Sheets that contain sulfur: calculated electron affinity and layer spacing

The following table gives electron affinity and layer spacing for 16 sheets that contain sulfur. The values were obtained with r2SCAN+D3(BJ), as implemented in VASP.

```
crystal                         form  electron affinity (eV)  layer spacing (Å)
MoSeS                       3 layers                     4.1               6.29
SiS2                        3 layers                     3.9               5.55
WS3                         2 layers                     4.7               5.76
Hf2SnS6                     2 layers                     5.5               5.95
Mo2TeS3                     2 layers                     4.1               6.56
Bi2Te2S          parallel, Te over S                     4.5              10.19
ZrS3                        2 layers                     4.8               8.94
Bi2S2O                      2 layers                     4.2              13.91
GaS              parallel, S over Ga                     3.7               7.78
MoS2                        5 layers                     4.4               6.18
SnS2           turned 180°, S over S                     5.2               6.68
SnSeS                       2 layers                     5.2               6.11
Bi2S3    parallel, S over a deeper S                     5.2               9.38
Cu2WS4                      4 layers                     4.2               5.06
In2S3                       3 layers                     5.9               8.97
Pd3P2S8                     2 layers                     4.7               7.30
```

Of the crystals listed, In2S3 has the largest electron affinity (5.9 eV) and GaS the smallest (3.7 eV). Within this set, knowing the layer spacing of a crystal says little about its electron affinity. A similar layer spacing does not imply a similar electron affinity: ZrS3 and In2S3 have 8.94 Å and 8.97 Å in the first, but 4.8 eV and 5.9 eV in the second. Of the crystals in the table, 3 contain tin. Their mean electron affinity is 5.3 eV, while the others average 4.5 eV.